Listed below are the minimum direct gap and effective electron mass of 8 crystals that contain zinc, as calculated with r2SCAN in GPAW.

\begin{tabular}{lrrr}
\hline
crystal & structure & minimum direct gap (eV) & electron mass (mₑ) \\
\hline
Zn2SiO4 & I-42d & 3.501 & 0.35 \\
ZnWPb2O6 & Fm-3m & 3.229 & 1.40 \\
NaZnCO3F & P-6m2 & 2.862 & 0.45 \\
LiZnP & half-Heusler & 2.157 & 0.32 \\
MgZn3O4 & Pmc2\_1 & 1.779 & 0.26 \\
Zn5HgS6 & P3m1 & 1.431 & 0.20 \\
Mg3Zn3Cd2O8 & Cm & 1.051 & 0.27 \\
ZnPt3O6 & Cmmm & 0.506 & 1.65 \\
\hline
\end{tabular}

For the crystals considered here, effective electron mass and minimum direct gap vary largely independently of each other. The largest minimum direct gap in the table is found for Zn2SiO4 (3.501 eV), and the smallest minimum direct gap for ZnPt3O6 (0.506 eV).